Ionisation energy, electron affinity and minimum direct gap across films that contain nitrogen

The table below gives ionisation energy, electron affinity and minimum direct gap for 15 films that contain nitrogen, all calculated with PBE using VASP 6.6.1.

| crystal | crystal structure | film | ionisation energy (eV) | electron affinity (eV) | minimum direct gap (eV) |
|---|---|---|---|---|---|
| AlIn2As2N(100) | Imm2 | 7.7 Å | 4.78 | 4.6 | 0.2 |
| ScAl2InN4(11-20) | R-3m | 6.2 Å | 4.53 | 4.4 | 0.2 |
| AlGaAsN(11-20) | P3m1 | 9.0 Å | 4.77 | 4.6 | 0.3 |
| HfAlN2F(11-20) | P-6m2 | 8.3 Å | 3.97 | 3.5 | 0.5 |
| Sc5PN4(001) | I4/m | 4.8 Å | 4.23 | 3.7 | 0.5 |
| YSc2AlN4(010) | C2/m | 4.8 Å | 3.42 | 2.9 | 0.6 |
| Ge2SnN4(010) | P2_1/m | 6.4 Å | 6.00 | 5.4 | 0.6 |
| GaInN2(100) | Pmn2_1 | 10.2 Å | 5.45 | 4.7 | 0.8 |
| AlGa2P2N(100) | Imm2 | 3.6 Å | 5.24 | 4.1 | 1.1 |
| GaBPN(11-20) | R3m | 6.4 Å | 5.28 | 4.0 | 1.2 |
| AlCuNCl(11-20) | P3m1 | 8.1 Å | 5.17 | 3.9 | 1.3 |
| Al5P4N(100) | Imm2 | 7.5 Å | 5.65 | 4.1 | 1.6 |
| NbNO(001) | P2_1/c | 5.1 Å | 6.47 | 4.9 | 1.7 |
| AlBPN(11-20) | P3m1 | 6.3 Å | 5.29 | 3.4 | 1.9 |
| Al5InN6(10-10) | P31m | 9.6 Å | 6.01 | 3.7 | 2.4 |

Crystals with a larger minimum direct gap mostly have a higher ionisation energy as well, though not in every case. YSc2AlN4(010) does not fit the trend. Compared with AlIn2As2N(100), its minimum direct gap is larger (0.6 eV against 0.2 eV), while its ionisation energy is lower (3.42 eV against 4.78 eV). For the crystals that contain scandium, 3 in all, the minimum direct gap averages 0.4 eV. For the remaining ones it averages 1.1 eV.